# Mean nearest-neighbour distance and density of selected crystals of space group P1 that contain selenium

Using LDA within VASP 6.6.1, we calculated the mean nearest-neighbour distance and density of 9 crystals of space group P1 that contain selenium. The results are collected in the table. The mean atomic mass is not a computed quantity but follows directly from the chemical formula.

| crystal | mean atomic mass (u) | mean nearest-neighbour distance (Å) | density (g/cm³) |
|---|---|---|---|
| Bi2Sb2Te5Se | 138 | 2.9668 | 7.35 |
| Bi4Sb4Te10SeS | 135 | 2.9381 | 7.28 |
| Ba4Se3S5 | 79 | 2.5265 | 4.56 |
| Mg3Zn5Te2Se6 | 71 | 2.4682 | 4.79 |
| AlTlCu2SeS3 | 67 | 2.3011 | 5.52 |
| Mg5Zn3Te2Se6 | 65 | 2.4853 | 4.26 |
| Mg3ZnTeSe3 | 63 | 2.5029 | 4.01 |
| AlInCu2SeS3 | 56 | 2.2928 | 4.70 |
| Li4TeSeO6 | 28 | 1.8429 | 4.05 |

The mean nearest-neighbour distance ranges from 1.8429 Å for Li4TeSeO6 to 2.9668 Å for Bi2Sb2Te5Se. The mean nearest-neighbour distance generally follows the mean atomic mass, being larger in crystals whose mean atomic mass is higher. This tendency is not without exceptions. Although Mg3Zn5Te2Se6 has the higher mean atomic mass (71 u against 63 u for Mg3ZnTeSe3), its mean nearest-neighbour distance of 2.4682 Å is smaller than that of Mg3ZnTeSe3, 2.5029 Å.